We calculated the net spin moments per atom of 9 crystals of space group P4/mmm that contain iron with LDA (VWN) in FLEUR. The table gives the values. The calculations started from crystal structures that had been relaxed with PBEsol. The mean atomic mass was derived from the formula of each crystal rather than calculated.

```
crystal  net moment per atom (μB)  mean atomic mass (u)
FePdPt2                      1.05                138.11
FePd3                        0.00                 93.78
FeNiPd2                      1.12                 81.84
FeCo2Pd                      1.57                 70.03
FeCu                         1.22                 59.70
Mn2FeCo                      1.71                 56.16
Mn3Fe13                      1.83                 55.67
Ga2Fe6C                      1.10                 54.06
KFeF3                        0.00                 30.39
```

In this table, the net spin moment per atom and the mean atomic mass showed no clear relation.